Listed are 13 crystals of space group P3m1 that contain nitrogen with their elastic constant C33, formation energy and lattice parameter a, as calculated with PET-OMAD-S in UPET.

| crystal | C33 (GPa) | formation energy (eV/atom) | a (Å) |
|---|---|---|---|
| Al3Ga5As5N3 | 179.74 | −0.26 | 3.694 |
| YAl3Ga2N6 | 310.64 | −1.10 | 3.226 |
| GaB2SbN2 | 333.03 | 0.06 | 3.191 |
| HfNb2CN2 | 397.26 | −1.21 | 3.139 |
| HfTa2CN2 | 386.07 | −1.20 | 3.137 |
| Al2GaN3 | 399.00 | −1.18 | 3.125 |
| HfV2CN2 | 459.45 | −1.14 | 3.041 |
| ZrHf2MoN4 | 524.02 | −1.28 | 3.038 |
| ZrTa3Nb4N8 | 512.98 | −1.39 | 2.974 |
| Ti8V2C3N3 | 328.04 | −1.06 | 2.960 |
| NbMoCN | 736.54 | −0.70 | 2.915 |
| AlBN2 | 616.26 | −1.06 | 2.853 |
| TaV2RuCN3 | 720.28 | −0.64 | 2.820 |

- Crystals with a larger lattice parameter a generally have a lower elastic constant C33.
- Al2GaN3 departs from this: its lattice parameter a is larger than that of Ti8V2C3N3 (3.125 Å against 2.960 Å), yet its elastic constant C33 is higher (399.00 GPa against 328.04 GPa).
- The elastic constant C33 decreases steadily down the group: HfV2CN2 459.45 GPa, HfNb2CN2 397.26 GPa, HfTa2CN2 386.07 GPa.
- The highest elastic constant C33, 736.54 GPa, belongs to NbMoCN, the lowest, 179.74 GPa, to Al3Ga5As5N3.